The 11 crystals of space group I4/mmm that contain nitrogen in this table are compared by Young's modulus, lattice parameter a, minimum optical phonon frequency and elastic constant C33. The calculations used PET-MAD-S 1.6 and were run in UPET.

```
crystal   Young's modulus (GPa)   a (Å)  min. optical phonon at Γ (cm⁻¹)  C33 (GPa)
Li2GeN2                      44  3.7578                           187.06     157.82
Ti2N2O                      125  3.7539                           197.70     275.17
Sc2BN3                      212  3.3587                          -445.72     436.78
Hf4TaN5                     286  3.1811                            50.66     485.88
YSc2InN4                    300  4.6709                           161.71     337.30
Sc2InN3                     320  3.2145                           145.64     321.46
Y2Sc3N5                     325  3.3125                           119.75     348.34
Hf4TiN5                     332  3.1692                            70.03     469.19
Zr2HfN3                     332  3.2337                           116.91     475.98
Sc2GaN3                     352  3.1368                            46.91     358.27
Sc2AlN3                     407  3.1033                            82.84     398.35
```

No crystal in the table exceeds the Young's modulus of Sc2AlN3, which is 407 GPa, and none falls below that of Li2GeN2, which is 44 GPa. As a rule, a larger lattice parameter a goes with a lower Young's modulus, though not in every case. The tendency does not hold for Y2Sc3N5 and Hf4TaN5. The lattice parameter a of Y2Sc3N5, 3.3125 Å, is larger than that of Hf4TaN5, 3.1811 Å, but its Young's modulus, 325 GPa, is higher than the 286 GPa of Hf4TaN5. The mean Young's modulus is 319 GPa for the 6 crystals that contain scandium and 224 GPa for all others.

By convention, the table reports imaginary phonon frequencies as negative numbers. Any such value means that this form of the structure is not stable.